A comparison of ionisation energy, electron affinity and band gap for films that contain oxygen

For this report, the ionisation energy, electron affinity and band gap of 9 films that contain oxygen were calculated with BLYP using SIESTA 5.4.2, and the results are collected in the following table. These calculations start from crystal structures which had been relaxed with r2SCAN beforehand.

| crystal | crystal structure | film | ionisation energy (eV) | electron affinity (eV) | band gap (eV) |
|---|---|---|---|---|---|
| TaInO4(010) | P2/c | 11.6 Å | 6.7 | 3.577 | 3.126 |
| NaNO2(010) | Imm2 | 8.1 Å | 5.8 | 4.044 | 1.802 |
| Ta2O5(010) | Cmmm | 6.5 Å | 5.1 | 3.280 | 1.846 |
| NaNbO3(11-20) | R3c | 5.5 Å | 5.4 | 2.095 | 3.300 |
| TiO2(010) | Pbca | 4.6 Å | 7.8 | 4.446 | 3.358 |
| In2O3(010) | Pbcn | 5.5 Å | 6.0 | 5.290 | 0.664 |
| LaClO(101) | P4/nmm | 14.2 Å | 5.9 | 1.900 | 3.986 |
| LuVO4(110) | I4_1/amd | 7.5 Å | 7.2 | 4.515 | 2.659 |
| Au2O3(010) | Fdd2 | 9.6 Å | 6.4 | 6.105 | 0.253 |

The electron affinity and the band gap appear to be inversely linked, since a larger electron affinity generally comes with a smaller band gap in this set. An example that breaks the trend is TiO2(010), whose electron affinity of 4.446 eV is larger than the 3.280 eV of Ta2O5(010), but whose band gap of 3.358 eV is larger than the 1.846 eV of Ta2O5(010). The two ends of the range of band gap are LaClO(101), with the largest band gap of 3.986 eV, and Au2O3(010), with the smallest band gap of 0.253 eV.